**Table of maximum gap near the Fermi level and maximum atomic spin moment for point defects in crystals that contain silicon**

I ran HSE06+D3(BJ) calculations in VASP for 6 point defects in crystals that contain silicon, and the table gives the maximum gap near the Fermi level and maximum atomic spin moment that came out of them. The crystal structures used here had already been relaxed with PBEsol.

```
crystal	crystal structure	defect	max. gap near the Fermi level (eV)	max. spin moment of an atom (μB)
Si5GeN8	R-3m	C-doped, cell of 28 atoms	1.613	0.355
MgSiN2	Pna2_1	Ag-doped, cell of 32 atoms	3.502	0.296
Si2GeO6	C2	Ga-doped, cell of 36 atoms	5.829	0.206
Si3Ge3N8	P-6	In-doped, cell of 28 atoms	3.518	0.198
SiGe5N8	F-43m	Ga-doped, cell of 28 atoms	2.790	0.116
Si3N4	P31c	N vacancy (site 2 of 4), cell of 27 atoms	3.094	0.110
```

If I sort the crystals by maximum gap near the Fermi level, the maximum atomic spin moments show no clear pattern along the list. The largest maximum gap near the Fermi level in the table belongs to Ga-doped Si2GeO6, at 5.829 eV, and the smallest to C-doped Si5GeN8, at 1.613 eV.